**On the net spin moment per atom and band gap of single layers that contain chlorine**

The table below lists the net spin moment per atom and band gap of 7 single layers that contain chlorine, which I calculated with PBE in FLEUR. The geometries used here come from an earlier relaxation with PBEsol, which is a different method.

```
crystal   net moment per atom (μB)  band gap (eV)
MoCl3                         0.25          0.557
CrCl3                         0.75          1.897
CoBrCl                        1.00          0.217
MnNi2Cl6                      1.00          0.690
Fe2AsCl                       1.17          0.000
FeCl2                         1.33          0.000
FeBrCl                        1.33          0.000
```

The 3 crystals that contain iron have a mean band gap of 0.000 eV, the others one of 0.840 eV. Where the band gap is larger, the net spin moment per atom is mostly smaller. Not every pair fits. For CrCl3 and MoCl3 the band gap is 1.897 eV and 0.557 eV, the net spin moment per atom 0.75 μB and 0.25 μB, so CrCl3 has the larger net spin moment per atom in spite of its larger band gap.